## Distance to the site's neighbours and substitution energy of phosphorus-doped crystals that contain germanium

The table below contains 9 phosphorus-doped crystals that contain germanium. For each of them it gives the distance to the site's neighbours and substitution energy, which were calculated with PBEsol using GPAW.

| crystal | crystal structure | defect | mean distance to neighbours (Å) | substitution energy (eV) |
|---|---|---|---|---|
| Si5Ge | C2/m | P-doped, cell of 24 atoms | 2.3569 | 0.091 |
| GeSn2Te2Se | P3m1 | P-doped, cell of 24 atoms | 2.7968 | 0.608 |
| Si7Ge5 | R3 | P-doped, cell of 24 atoms | 2.3497 | 0.231 |
| Si3Ge | P-6m2 | P-doped, cell of 32 atoms | 2.3590 | 0.123 |
| Si2GeC | P-4m2 | P-doped, cell of 32 atoms | 2.2564 | -0.581 |
| Si4Ge5Sn | Imm2 | P-doped, cell of 30 atoms | 2.3545 | 0.427 |
| Si3Ge2Sn | P3m1 | P-doped, cell of 36 atoms | 2.4490 | 0.499 |
| GeBi2Te2S2 | – | P-doped, sheet, cell of 28 atoms | 2.9142 | 1.219 |
| Si5Ge2C | Pmm2 | P-doped, cell of 32 atoms | 2.1291 | 0.238 |

The highest substitution energy in the table belongs to P-doped GeBi2Te2S2, at 1.219 eV. The lowest belongs to P-doped Si2GeC, at -0.581 eV. There is a tendency, with some exceptions, for the distance to the site's neighbours to be larger in crystals where the substitution energy is higher. P-doped Si5Ge2C and P-doped Si5Ge go against this tendency. The substitution energy of P-doped Si5Ge2C (0.238 eV) is higher than that of P-doped Si5Ge (0.091 eV), yet its distance to the site's neighbours (2.1291 Å) is smaller than the distance to the site's neighbours of P-doped Si5Ge (2.3569 Å). All defects are treated as neutral. Their energies refer to atoms exchanged with the pure elements.